**Calculated volume per atom, density and formation energy of crystals that contain aluminium**

Calculated volume per atom, density and formation energy are given below for 13 crystals that contain aluminium. All values were obtained with MACE-MPA-0 using MACE.

| crystal | structure | volume per atom (Å³) | density (g/cm³) | formation energy (eV/atom) |
|---|---|---|---|---|
| SrZrAl2O6 | P-3m1 | 12.412 | 4.4 | −3.0524 |
| AlGaIn2Sb2As2 | Fmm2 | 29.633 | 5.0 | −0.2045 |
| Al2AsP | Cm | 21.941 | 3.0 | −0.5583 |
| GaAlN2 | F-43m | 11.158 | 4.6 | −0.9881 |
| AlCu | WC type | 13.496 | 5.6 | −0.1444 |
| AlSb3As4 | Pmm2 | 26.049 | 5.5 | −0.0278 |
| MnCrAlSb | P2_1 | 15.709 | 6.8 | 0.0736 |
| Al2Ni | P-62m | 13.320 | 4.7 | −0.4623 |
| Al7InN8 | Cm | 11.255 | 3.8 | −1.2480 |
| TiAlPt4 | F-43m | 16.815 | 14.1 | −0.3728 |
| AlGa3AsP3 | R3m | 21.483 | 3.9 | −0.4505 |
| ZnAl2FeNi2 | Pm | 12.048 | 6.7 | −0.4041 |
| Al2AsP | P3m1 | 22.061 | 3.0 | −0.5485 |

There is a broad tendency for the density and the formation energy to rise together, with some exceptions. SrZrAl2O6 and Al2AsP (P3m1) run against this trend. The density of SrZrAl2O6 is higher (4.4 g/cm³ versus 3.0 g/cm³), while its formation energy is lower (−3.0524 eV/atom versus −0.5485 eV/atom). Averaged over the 3 crystals that contain phosphorus, the density is 3.3 g/cm³, compared with 6.1 g/cm³ for the others.